For 16 crystals that contain aluminium I ran vdW-DF-cx calculations in SIESTA. The table shows the resulting band gaps. The crystal structures come from a prior PBE+D3(BJ) relaxation. The mean atomic mass in the table is taken from the formula and is not a calculation result.

| crystal | mean atomic mass (u) | band gap (eV) |
|---|---|---|
| AlB7Sb8 (P-6m2) | 67.3 | 0.00 |
| AlIn7P8 (P-6m2) | 67.4 | 0.00 |
| AlB2Sb3 (P3m1) | 69.0 | 0.00 |
| AlGa3B2P6 (P-6m2) | 37.0 | 0.00 |
| Al2GaInSe6 (P-3m1) | 71.2 | 0.00 |
| Al2SnPbO6 (P-3m1) | 47.6 | 0.00 |
| AlB3P4 (Imm2) | 22.9 | 0.17 |
| AlB3As4 (Imm2) | 44.9 | 0.19 |
| Al3B3As2N4 (Amm2) | 26.6 | 0.36 |
| Al8Te3Se3S2 (P3m1) | 56.2 | 0.70 |
| Al3B3P2N4 (Amm2) | 19.3 | 0.89 |
| Al3Ga5Se8 (P3m1) | 66.3 | 1.00 |
| Al3B5N8 (Pm) | 15.4 | 1.30 |
| AlGa3B2N6 (P-6m2) | 28.5 | 1.61 |
| AlB3N4 (Pmm2) | 14.4 | 2.40 |
| AlB3N4 (Imm2) | 14.4 | 2.42 |

Going down the group (AlB3N4 (Imm2) 2.42 eV, AlB3P4 0.17 eV, AlB3As4 0.19 eV), the band gap doesn't change in one direction all the way. In general, the mean atomic mass goes down as the band gap goes up. Where the band gap is larger, the mean atomic mass tends to be lower. I'd point to Al3Ga5Se8 and AlB3P4 as one exception. The band gap is 1.00 eV for Al3Ga5Se8 and 0.17 eV for AlB3P4, while the mean atomic mass is 66.3 u for Al3Ga5Se8 and 22.9 u for AlB3P4, so the mean atomic mass of Al3Ga5Se8 is higher despite its larger band gap. Likewise, Al8Te3Se3S2 has a larger band gap than AlGa3B2P6 (0.70 eV compared with 0.00 eV), and still its mean atomic mass is higher, at 56.2 u compared with 37.0 u. Averaged over the 6 crystals that contain nitrogen, the band gap is 1.50 eV. For the rest it is 0.21 eV.